Table of volume per atom and density for crystals with the antifluorite structure

The 15 crystals with the antifluorite structure in the table are listed with their volume per atom and density. These were obtained from calculations with PBE in VASP. Mean atomic masses are obtained from the formulas, independently of any calculation.

<table>
<tr><th>crystal</th><th>volume per atom (Å³)</th><th>density (g/cm³)</th><th>mean atomic mass (u)</th></tr>
<tr><td>Re2Te</td><td>19.20</td><td>14.41</td><td>166.67</td></tr>
<tr><td>Pt2Ge</td><td>17.01</td><td>15.06</td><td>154.26</td></tr>
<tr><td>Pt2S</td><td>16.80</td><td>13.91</td><td>140.74</td></tr>
<tr><td>Lu2Al</td><td>28.61</td><td>7.29</td><td>125.64</td></tr>
<tr><td>Ta2H</td><td>14.00</td><td>14.35</td><td>120.97</td></tr>
<tr><td>Cu2Os</td><td>15.79</td><td>11.12</td><td>105.77</td></tr>
<tr><td>Zr2Br</td><td>23.26</td><td>6.24</td><td>87.45</td></tr>
<tr><td>Ge2As</td><td>22.75</td><td>5.36</td><td>73.39</td></tr>
<tr><td>Ga2Se</td><td>27.10</td><td>4.46</td><td>72.81</td></tr>
<tr><td>Cr2Pd</td><td>15.70</td><td>7.42</td><td>70.14</td></tr>
<tr><td>Ga2S</td><td>25.09</td><td>3.78</td><td>57.17</td></tr>
<tr><td>Ca2Se</td><td>29.29</td><td>3.01</td><td>53.04</td></tr>
<tr><td>Ga2O</td><td>17.66</td><td>4.87</td><td>51.81</td></tr>
<tr><td>K2Ni</td><td>40.02</td><td>1.89</td><td>45.63</td></tr>
<tr><td>Si2Cl</td><td>21.03</td><td>2.41</td><td>30.54</td></tr>
</table>

Highest value of density: Pt2Ge, 15.06 g/cm³. Lowest value: K2Ni, 1.89 g/cm³. The density and the mean atomic mass tend to rise together.

An exception: Cu2Os, with a higher density than Lu2Al (11.12 g/cm³ against 7.29 g/cm³), has a mean atomic mass of 105.77 u, which is lower than the 125.64 u of Lu2Al. The lower density of Lu2Al comes from the room its atoms occupy (28.61 Å³ per atom, against 15.79 Å³ for Cu2Os). Its mean atomic mass is higher, but density is mean atomic mass divided by volume per atom, and here the volume ratio is the greater. The density neither rises nor falls steadily along Ga2O 4.87 g/cm³, Ga2S 3.78 g/cm³, Ga2Se 4.46 g/cm³, where only one element changes down a group. PBE usually gives volumes slightly larger than measured ones, and so densities slightly too low.